Listed here are 9 silicon vacancies together with their maximum shift of a host atom, outward shift of the neighbours and defect formation energy, each obtained from a PBE calculation in VASP.

```json
[
  {"crystal": "CoNiSi4", "crystal structure": "P4/mmm", "defect": "Si vacancy, cell of 23 atoms", "max. shift of a host atom (Å)": 0.1, "mean outward shift of neighbours (Å)": 0.00, "defect formation energy (eV)": 2.01},
  {"crystal": "TaSi2", "crystal structure": "P6_422", "defect": "Si vacancy, cell of 26 atoms", "max. shift of a host atom (Å)": 0.1, "mean outward shift of neighbours (Å)": -0.03, "defect formation energy (eV)": 2.13},
  {"crystal": "Si3GeO8", "crystal structure": "Cmmm", "defect": "Si vacancy (site 1 of 2), cell of 23 atoms", "max. shift of a host atom (Å)": 0.2, "mean outward shift of neighbours (Å)": 0.13, "defect formation energy (eV)": 13.44},
  {"crystal": "TiTaSi2", "crystal structure": "Cmmm", "defect": "Si vacancy, cell of 31 atoms", "max. shift of a host atom (Å)": 0.2, "mean outward shift of neighbours (Å)": -0.05, "defect formation energy (eV)": 1.96},
  {"crystal": "SiGe", "crystal structure": "Cm", "defect": "Si vacancy (site 6 of 6), cell of 35 atoms", "max. shift of a host atom (Å)": 0.3, "mean outward shift of neighbours (Å)": -0.11, "defect formation energy (eV)": 3.28},
  {"crystal": "Si13Ge", "crystal structure": "R3m", "defect": "Si vacancy (site 9 of 13), cell of 41 atoms", "max. shift of a host atom (Å)": 0.6, "mean outward shift of neighbours (Å)": -0.26, "defect formation energy (eV)": 3.47},
  {"crystal": "Si14GeSn", "crystal structure": "Amm2", "defect": "Si vacancy (site 1 of 7), cell of 31 atoms", "max. shift of a host atom (Å)": 1.3, "mean outward shift of neighbours (Å)": -0.35, "defect formation energy (eV)": 2.48},
  {"crystal": "Si4GeSn", "crystal structure": "Imm2", "defect": "Si vacancy (next to 2 Si and 2 Sn), cell of 29 atoms", "max. shift of a host atom (Å)": 1.8, "mean outward shift of neighbours (Å)": -0.45, "defect formation energy (eV)": 1.42},
  {"crystal": "Si7Sn", "crystal structure": "Pm", "defect": "Si vacancy (site 5 of 14), cell of 31 atoms", "max. shift of a host atom (Å)": 2.3, "mean outward shift of neighbours (Å)": -0.49, "defect formation energy (eV)": 2.00}
]
```

In general, the maximum shift of a host atom tends to be smaller where the outward shift of the neighbours is larger, though not in every case. The Si vacancy in Si3GeO8 goes against this trend. Its outward shift of the neighbours is larger than that of the Si vacancy in TaSi2, 0.13 Å against -0.03 Å. Yet its maximum shift of a host atom is larger, 0.2 Å against 0.1 Å. The energies listed are for neutral defects, where atoms are exchanged with the pure elements.